## Band gap, ionisation energy and electron affinity for a set of single layers that contain sulfur

For each of 18 single layers that contain sulfur the table gives band gap, ionisation energy and electron affinity from HSE06 calculations run in VASP 6.6.1. Geometries come from an earlier relaxation with PBEsol.

| crystal | band gap (eV) | ionisation energy (eV) | electron affinity (eV) |
|---|---|---|---|
| Zr3SnS8 | 0.889 | 7.1 | 6.20 |
| TiSnS4 | 0.838 | 6.9 | 6.08 |
| Bi2S3 | 1.732 | 6.8 | 5.11 |
| Zr3SeS5 | 1.751 | 6.8 | 5.00 |
| ZrHf2SeS5 | 1.806 | 6.7 | 4.92 |
| Zr2TiS6 | 1.384 | 6.7 | 5.27 |
| WMo3S8 | 2.311 | 6.3 | 3.94 |
| Zr2Hf2Se5S3 | 1.255 | 6.2 | 4.96 |
| Ge5SnSe8S4 | 0.787 | 6.2 | 5.42 |
| BiSb3S6 | 1.250 | 6.2 | 4.90 |
| GeSnBi4S8 | 1.072 | 6.1 | 5.06 |
| CdSnSb2S6 | 1.622 | 6.1 | 4.46 |
| Mo3Se2S4 | 2.274 | 6.1 | 3.81 |
| PtSnSe2S2 | 1.556 | 6.0 | 4.46 |
| Zr4TeSeS6 | 0.928 | 5.9 | 5.00 |
| Bi2Te2S | 1.547 | 5.9 | 4.36 |
| WMo2Te2S4 | 2.055 | 5.6 | 3.52 |
| Sn4S3O | 2.233 | 5.3 | 3.07 |

Crystals with a larger electron affinity tend to have a smaller band gap. An exception: Bi2S3 has a larger electron affinity than BiSb3S6 (5.11 eV against 4.90 eV), yet its band gap is larger (1.732 eV against 1.250 eV). Zr3SeS5 is another exception: its electron affinity is larger than that of Bi2Te2S (5.00 eV against 4.36 eV), yet its band gap, 1.751 eV, is larger than the 1.547 eV of Bi2Te2S.